Volume per atom and Fermi velocity of crystals that contain platinum

We calculated the volume per atom and Fermi velocity of 13 crystals that contain platinum with PBEsol in VASP. The table gives the values.

```
crystal,structure,volume per atom (Å³),mean Fermi velocity (×10⁵ m/s)
PtSb,zinc blende,26.006,8.098
PtMoSi,half-Heusler,16.803,2.488
YNbPt2,Amm2,18.802,3.166
CuPt,CsCl type,13.173,3.103
NiCuAgPt,Pmmm,13.285,4.268
ZnCdPt2,P4/mmm,15.325,10.491
CuAgPt2,Heusler,14.572,3.007
Co2NiPt,Pmmm,11.719,2.899
CoPtMo2,P3m1,14.088,3.325
ZnCuPt2,Heusler,13.522,9.709
Ti2PdPt,Pmm2,15.078,3.157
Ni2PtSn,Heusler,13.701,5.746
ScPt2Sn,Heusler,17.430,6.477
```

Comparing the volume per atom with the Fermi velocity gave no clear pattern for the crystals in the table. ZnCdPt2 gave the highest Fermi velocity of all the crystals listed (10.491 ×10⁵ m/s), and PtMoSi gave the lowest Fermi velocity (2.488 ×10⁵ m/s). A nearly equal volume per atom did not mean a similar Fermi velocity: ZnCdPt2 (15.325 Å³) and Ti2PdPt (15.078 Å³) gave a Fermi velocity of 10.491 ×10⁵ m/s and 3.157 ×10⁵ m/s, respectively.